Maximum gap near the Fermi level and maximum atomic spin moment in a set of point defects in crystals that contain magnesium

The maximum gap near the Fermi level and maximum atomic spin moment shown here for 9 point defects in crystals that contain magnesium were obtained by calculation, with PBE as the method and VASP as the program.

| crystal | crystal structure | defect | max. gap near the Fermi level (eV) | max. spin moment of an atom (μB) |
|---|---|---|---|---|
| MgZnGeO4 | C2/m | 4.17% N | 1.614 | 0.4 |
| Rb3NaMg4F12 | Im-3m | Cu interstitial, cell of 41 atoms | 1.496 | 0.3 |
| MgTiO3 | R-3 | Sb-doped, cell of 40 atoms | 1.870 | 0.2 |
| MgTe | P6_422 | Mg vacancy, cell of 23 atoms | 1.606 | 0.0 |
| Mg2TeS | Cm | Bi-doped, +2.4% biaxial strain in the (11-20) plane, cell of 32 atoms | 0.263 | 0.3 |
| MgZn2CdO4 | Pm | Ag-doped, cell of 32 atoms | 0.406 | 0.3 |
| MgSiO3 | C2/m | Mg vacancy, cell of 29 atoms | 4.048 | 0.5 |
| Mg2ZnO3 | C2/m | Zn vacancy, cell of 35 atoms | 3.084 | 0.1 |
| MgZn3O4 | Cm | Mn-doped, cell of 32 atoms | 0.422 | 4.3 |

Of all the crystals listed, Mn-doped MgZn3O4 has the largest maximum atomic spin moment (4.3 μB) and the Mg vacancy in MgTe the smallest (0.0 μB). We see no systematic link between the maximum gap near the Fermi level and the maximum atomic spin moment among these crystals.